### The degree of spin polarisation near the Fermi level, formation energy and volume per atom of crystals of space group Cmm2 that contain cobalt

For 6 crystals of space group Cmm2 that contain cobalt, the following table gives the degree of spin polarisation near the Fermi level, formation energy and volume per atom. All values were calculated with PBE, using VASP.

```
crystal   degree of spin polarisation (%)  formation energy (eV/atom)  volume per atom (Å³)
Co7Ru                                  15                       0.075                11.192
MnFe4Co3                               12                       0.025                11.400
MnCo7                                  30                       0.057                11.054
FeCo7                                  65                       0.014                10.933
Co7Cu                                  69                       0.064                10.962
MnFeCo2                                14                       0.072                11.316
```

Crystals with a larger volume per atom mostly have a lower degree of spin polarisation near the Fermi level. Compare Co7Cu with FeCo7. The volume per atom of Co7Cu is 10.962 Å³, that of FeCo7 10.933 Å³, and yet the degree of spin polarisation near the Fermi level of Co7Cu (69 %) is higher than that of FeCo7 (65 %). Looking down the column for degree of spin polarisation near the Fermi level, we find the highest value for Co7Cu (69 %) and the lowest for MnFe4Co3 (12 %).

PBE usually gives volumes slightly larger than measured, and so densities that are slightly too low.